We calculated the band gap, formation energy and effective electron mass of 12 crystals that contain oxygen. The method was PBE, and the program was CP2K. The results fill the table below.

```
crystal            band gap (eV)  formation energy (eV/atom)  electron mass (mₑ)
Li3TaO4 (Pmn2_1)             5.2                       −2.54                 0.7
La2LuY3O9 (Cm)               3.6                       −3.43                 1.0
TiO2 (P6_222)                3.3                       −2.98                 1.2
Mg2GeO4 (P-3m1)              3.1                       −2.15                 0.4
TaGaO4 (Pmc2_1)              2.9                       −2.37                 0.8
Si2GeSnO8 (R3m)              2.9                       −1.89                 0.5
ZrHfGe2O8 (C222)             2.7                       −2.41                 0.6
LiTa2AgO6 (R32)              2.0                       −2.41                 0.6
NaLaTi2O6 (Fm-3m)            1.7                       −2.99                 0.5
HfTiGe2O6 (Pmm2)             1.7                       −2.28                 0.5
HfSiGePbO8 (P2)              1.1                       −1.97                 0.3
BiSbO4 (Cmmm)                0.4                       −0.96                 0.4
```

Sort the crystals by band gap, and the effective electron mass mostly climbs along with it. Mg2GeO4 and LiTa2AgO6 go against the trend. The band gap is 3.1 eV for Mg2GeO4 and 2.0 eV for LiTa2AgO6. But the effective electron mass is 0.4 mₑ for Mg2GeO4 and 0.6 mₑ for LiTa2AgO6, so it is smaller for Mg2GeO4. Li3TaO4 and TiO2 also go against the trend. Li3TaO4 has the larger band gap, 5.2 eV against 3.3 eV. Yet its effective electron mass is smaller, at 0.7 mₑ against 1.2 mₑ. The band gap ranges from 0.4 eV for BiSbO4 up to 5.2 eV for Li3TaO4.